# Calculated volume per atom and density of crystals of three elements

The table below lists the volume per atom and density of 12 crystals of three elements. I calculated all values with PET-OMAD-S in UPET 0.3.1.

```
crystal    structure  volume per atom (Å³)  density (g/cm³)
CaGa2S4         Cccm                 21.37            3.417
PbBrCl        P4/nmm                 28.61            6.241
TaV3C4         Pm-3m                  9.41            8.421
ZrTaC2          Pmm2                 12.19           10.090
Ca3Mg5C16       Fmmm                 14.28            2.103
AlIn5N6           R3                 14.54            6.519
CdSnF6           R-3                 15.62            4.587
ZnSnN2          P3m1                 13.53            6.510
Al3AsP2         P3m1                 21.24            2.838
Si2GeP4       P2_1/m                 21.69            2.764
GaBAs2            Cm                 17.84            5.362
WMo3N4        P6_3mc                  9.86           11.111
```

Of all entries, WMo3N4 has the highest density, at 11.111 g/cm³, and Ca3Mg5C16 the lowest, at 2.103 g/cm³. In most cases, the crystals whose density is higher are those whose volume per atom is smaller. Not every pair fits. The volume per atom of PbBrCl is larger than that of Ca3Mg5C16 (28.61 Å³ against 14.28 Å³), although the density of PbBrCl is higher (6.241 g/cm³ against 2.103 g/cm³). Although PbBrCl has the larger volume per atom, it is the denser of the two. Its mean atomic mass is 107.5 u, compared with 18.1 u for Ca3Mg5C16, and that heavier mass is the whole reason. The 3 crystals that contain nitrogen have a mean density of 8.047 g/cm³. For the others the mean is 5.091 g/cm³.